Using the unnamed code at the PBEsol level, we have calculated the outward shift of the neighbours and density of states near the Fermi level of 16 gallium vacancies in crystals that contain gallium. The results are collected in the table below.

```
crystal     crystal structure                                                                   defect  mean outward shift of neighbours (Å)  DOS within 0.4 eV of the Fermi level (states/eV per atom)
Ga3Co2Ir               P4/mmm                     Ga vacancy (next to 8 Co and 6 Ga), cell of 23 atoms                                -0.014                                                        0.5
Ga7Pt3                  Im-3m                               Ga vacancy (7-fold site), cell of 39 atoms                                -0.016                                                        0.3
GaPt5P                 P4/mmm                                             Ga vacancy, cell of 27 atoms                                -0.018                                                        0.4
Ga4Ru3                   C2/m                               Ga vacancy (7-fold site), cell of 34 atoms                                -0.051                                                        0.7
Ga2In2Te5S                 Cm                               Ga vacancy (site 2 of 2), cell of 29 atoms                                -0.055                                                        0.2
ZrTi2Ga4               I4/mmm                                             Ga vacancy, cell of 27 atoms                                -0.059                                                        0.8
BaZnGaPt                  R3m                                             Ga vacancy, cell of 31 atoms                                -0.072                                                        0.5
Ga3Pt2                  P-3m1                              Ga vacancy (11-fold site), cell of 29 atoms                                -0.073                                                        0.3
LaGa3Pd2               P6/mmm                                             Ga vacancy, cell of 35 atoms                                -0.075                                                        0.5
Be3Ga                   P-6m2                                             Ga vacancy, cell of 47 atoms                                -0.107                                                        0.2
Ga5Pd                  I4/mcm                              Ga vacancy (10-fold site), cell of 47 atoms                                -0.127                                                        0.3
MnGaPt               P6_3/mmc                                             Ga vacancy, cell of 35 atoms                                -0.151                                                        0.6
GaInSb2                    Cm                                             Ga vacancy, cell of 35 atoms                                -0.168                                                        0.4
AlGaSbP                   R3m  Ga vacancy, −2.25% biaxial strain in the (0001) plane, cell of 27 atoms                                -0.258                                                        0.2
GaBSb2                   P3m1                               Ga vacancy (site 2 of 2), cell of 31 atoms                                -0.372                                                        0.2
Ga2FeTe4                P-42m                                             Ga vacancy, cell of 27 atoms                                -0.479                                                        0.5
```

Comparison of the density of states near the Fermi level with the outward shift of the neighbours reveals no consistent trend across these crystals. The largest outward shift of the neighbours in the table belongs to the Ga vacancy in Ga3Co2Ir (-0.014 Å), and the smallest to the Ga vacancy in Ga2FeTe4 (-0.479 Å). Among the 3 crystals that contain antimony, the mean outward shift of the neighbours is -0.266 Å. The remaining crystals have a mean of -0.100 Å.